Calculated minimum direct gap, electron affinity and ionisation energy of films with (100) faces

Below are minimum direct gap, electron affinity and ionisation energy of 13 films with (100) faces, calculated with HSE06@PBE using GPAW. Before these calculations, all structures had been relaxed with LDA.

```
crystal            crystal structure                     film  minimum direct gap (eV)  electron affinity (eV)  ionisation energy (eV)
In3AsP2(100)                    Imm2                    8.3 Å                    1.838                    3.63                    5.47
GaIn2P3(100)                    Imm2                    6.0 Å                    1.612                    4.50                    5.64
GaAlP2(100)                    P-4m2                    5.8 Å                    1.336                    4.92                    6.00
ZnGeN2(100)                   Pna2_1                   13.5 Å                    2.419                    3.96                    6.38
Li3AlGa2O6(100)                 C2/m                   12.9 Å                    3.901                    2.59                    6.49
Zn3SeS2(100)                    Imm2                    3.8 Å                    3.899                    2.80                    6.70
HfO2(100)                   P4_2/nmc                    7.1 Å                    5.566                    1.39                    6.88
Li2HfO3(100)                    C2/m                   14.0 Å                    6.373                    1.13                    7.16
Li2LuCl5(100)                   I4/m                    4.0 Å                    3.661                    4.13                    7.72
Zn3Hg3Cl2F10(100)                  –  10 Å, Cl at the surface                    2.015                    5.93                    7.93
AlGaO3(100)                     C2/m                    5.8 Å                    5.067                    3.02                    8.09
TaAlO4(100)                    I-4m2                    3.8 Å                    6.424                    2.77                    8.93
GeO2(100)                     rutile                    8.8 Å                    4.152                    5.73                    9.88
```

TaAlO4(100) and GaAlP2(100) mark the two ends of the range in minimum direct gap, with 6.424 eV and 1.336 eV. On the whole, minimum direct gap runs against electron affinity: where the electron affinity is larger, the minimum direct gap tends to be smaller. GeO2(100) and In3AsP2(100) go against this: GeO2(100) has the larger electron affinity of the two (5.73 eV against 3.63 eV), yet its minimum direct gap is larger, 4.152 eV against 1.838 eV. Split by whether they contain oxygen, the crystals differ in mean minimum direct gap: 5.247 eV for those 6, 2.397 eV for the others.